Here 10 films that contain cadmium appear with their ionisation energy and band gap, each computed with r2SCAN using VASP 6.6.1. A relaxation with PBE provides the crystal structures used here.

```
crystal          crystal structure    film  ionisation energy (eV)  band gap (eV)
CdSb(001)                     Pbca   4.4 Å                    4.66          1.228
Cd2SeS(11-20)                 R-3m   4.0 Å                    5.59          1.384
Cd3TeSeS(100)                 Imm2   8.9 Å                    5.69          1.525
CdS(10-10)                wurtzite  10.9 Å                    6.21          1.823
Cd3Se2S(100)                  Imm2   8.6 Å                    6.11          1.835
ZnCdTe2(11-20)                 R3m   9.0 Å                    5.57          1.944
Cd3SeS2(11-20)                P3m1   8.5 Å                    6.18          1.947
ZnCdSeS(11-20)                P3m1   8.2 Å                    6.16          2.247
Zn4CdSe5(11-20)                R3m   4.1 Å                    6.11          2.652
MgCdS2(11-20)                 P3m1   8.2 Å                    6.63          2.933
```

Crystals with a higher ionisation energy mostly have a larger band gap as well. Compare CdS(10-10) with Zn4CdSe5(11-20): CdS(10-10) has the higher ionisation energy (6.21 eV versus 6.11 eV) but the smaller band gap (1.823 eV versus 2.652 eV).

The tendency fails again for Cd3TeSeS(100) against ZnCdTe2(11-20). With 5.69 eV, Cd3TeSeS(100) has a higher ionisation energy than ZnCdTe2(11-20) with 5.57 eV, while its band gap, 1.525 eV, is smaller than the 1.944 eV of ZnCdTe2(11-20). Cd3SeS2(11-20) and Zn4CdSe5(11-20) match closely in ionisation energy, 6.18 eV against 6.11 eV, but not in band gap, 1.947 eV against 2.652 eV. The band gap peaks at 2.933 eV for MgCdS2(11-20) and bottoms out at 1.228 eV for CdSb(001). Crystals that contain zinc (3 of them) reach a mean band gap of 2.281 eV, against 1.811 eV for the rest.